Computed values of bulk modulus, Young's modulus and density: crystals of space group Imma

Calculations with MACE-MPA-0 in MACE 0.3.16 gave the bulk modulus, Young's modulus and density shown here for 9 crystals of space group Imma.

```
crystal   bulk modulus (GPa)  Young's modulus (GPa)  density (g/cm³)
VSnS4                     41                     60            3.815
MgZnGeO4                 145                    166            4.889
ScPdIr                   156                    132           11.034
LiPTeO6                  134                    228            4.042
MgTiPtO4                 100                     75            6.482
YScIn2N4                 159                    247            6.673
GaInCuO4                 122                    123            6.184
AlCuIr                   194                    156           10.801
TiAlCu                   121                    177            5.200
```

A higher bulk modulus mostly goes with a higher density in this set. Against the trend, MgZnGeO4, although its bulk modulus (145 GPa) is higher than that of MgTiPtO4 (100 GPa), has a density of 4.889 g/cm³, which is lower than the 6.482 g/cm³ of MgTiPtO4. ScPdIr and YScIn2N4 have nearly the same bulk modulus (156 GPa and 159 GPa), but their density differs clearly: 11.034 g/cm³ and 6.673 g/cm³.